A table of Sommerfeld coefficient and maximum instantaneous d-shell moment for crystals of space group Pm-3n

We calculated the Sommerfeld coefficient and maximum instantaneous d-shell moment for 6 crystals of space group Pm-3n, using PBEsol+DMFT in w2dynamics, and collected the results in the table that follows. The starting point is a set of structures relaxed with PBEsol, a different method from the one behind these results. The calculations assume a paramagnet at 600 K. The mean atomic mass isn't a result of the calculations. It follows directly from the formula.

<table>
<tr><th>crystal</th><th>Sommerfeld coefficient γ (mJ/(K²·mol of atoms))</th><th>mean atomic mass (u)</th><th>max. instantaneous moment of a d shell (μB)</th></tr>
<tr><td>Mn3Si</td><td>8.339</td><td>48.2</td><td>2.1</td></tr>
<tr><td>Mn3Ge</td><td>11.843</td><td>59.4</td><td>2.2</td></tr>
<tr><td>Fe3As</td><td>20.491</td><td>60.6</td><td>2.2</td></tr>
<tr><td>Ti3Sn</td><td>5.100</td><td>65.6</td><td>1.7</td></tr>
<tr><td>Nb3Ge</td><td>4.503</td><td>87.8</td><td>1.7</td></tr>
<tr><td>Mo3Ge</td><td>1.304</td><td>90.1</td><td>1.7</td></tr>
</table>

There is a tendency here: where the Sommerfeld coefficient is larger, the maximum instantaneous d-shell moment is usually larger too.